Let's start with the table. It holds the linear thermal expansion coefficient at 300 K, entropy at 298 K, Fermi velocity and Debye temperature of 7 crystals with the rock-salt structure, all computed with PBEsol in VASP 6.6.1.

\begin{tabular}{lrrrr}
\hline
crystal & linear thermal expansion at 300 K (×10⁻⁶/K) & entropy at 298 K (J/(K·mol of atoms)) & mean Fermi velocity (×10⁵ m/s) & elastic Debye temperature (K) \\
\hline
InP & 16 & 37.11 & 7.49 & 316.51 \\
ZrB & 6 & 20.60 & 6.47 & 523.55 \\
InAs & 18 & 44.67 & 8.50 & 238.32 \\
VC & 7 & 14.60 & 4.75 & 996.47 \\
TiC & 5 & 12.09 & 5.61 & 943.32 \\
GaP & 19 & 35.14 & 8.33 & 332.10 \\
LaBi & 11 & 47.30 & 5.29 & 187.78 \\
\hline
\end{tabular}

Roughly speaking, the crystals that have the higher Fermi velocity are also the ones with the larger linear thermal expansion coefficient at 300 K, though there are exceptions. One pair that breaks the pattern is ZrB and LaBi. The Fermi velocity of ZrB is 6.47 ×10⁵ m/s and that of LaBi is 5.29 ×10⁵ m/s, yet the linear thermal expansion coefficient at 300 K of ZrB, 6 ×10⁻⁶/K, is smaller than the 11 ×10⁻⁶/K of LaBi.